**Computed density, band gap and volume per atom of crystals of space group P4_2/mnm**

The table below collects the density, band gap and volume per atom of 14 crystals of space group P4_2/mnm, all of which were calculated at the PBE level with CP2K.

<table>
<tr><th>crystal</th><th>density (g/cm³)</th><th>band gap (eV)</th><th>volume per atom (Å³)</th></tr>
<tr><td>Li2TiF6</td><td>2.861</td><td>4.44</td><td>11.334</td></tr>
<tr><td>MgP2O6</td><td>3.995</td><td>1.98</td><td>8.416</td></tr>
<tr><td>FeF2</td><td>4.154</td><td>0.63</td><td>12.503</td></tr>
<tr><td>CoP2O6</td><td>4.711</td><td>0.20</td><td>8.493</td></tr>
<tr><td>Nb2CoO6</td><td>5.365</td><td>0.61</td><td>11.718</td></tr>
<tr><td>Ga2MoO6</td><td>5.653</td><td>0.47</td><td>10.816</td></tr>
<tr><td>CdO</td><td>5.922</td><td>0.00</td><td>18.004</td></tr>
<tr><td>Ga3Fe</td><td>6.764</td><td>0.45</td><td>16.264</td></tr>
<tr><td>Ga3Co</td><td>6.972</td><td>0.00</td><td>15.964</td></tr>
<tr><td>CaTa2O6</td><td>7.225</td><td>2.61</td><td>12.717</td></tr>
<tr><td>TiNi4As2</td><td>7.833</td><td>0.00</td><td>13.097</td></tr>
<tr><td>Ga3Re</td><td>8.656</td><td>0.00</td><td>18.961</td></tr>
<tr><td>Ga3Ir</td><td>9.122</td><td>0.00</td><td>18.267</td></tr>
<tr><td>WO2</td><td>10.730</td><td>0.00</td><td>11.134</td></tr>
</table>

The data suggest that the band gap is generally smaller in crystals whose density is higher. A counterexample is provided by CaTa2O6, whose density is higher than that of CoP2O6 (7.225 g/cm³ against 4.711 g/cm³) while its band gap is larger (2.61 eV against 0.20 eV).

As is usual for PBE, the calculated volumes are likely to be slightly larger than measured values, and the densities correspondingly slightly too low.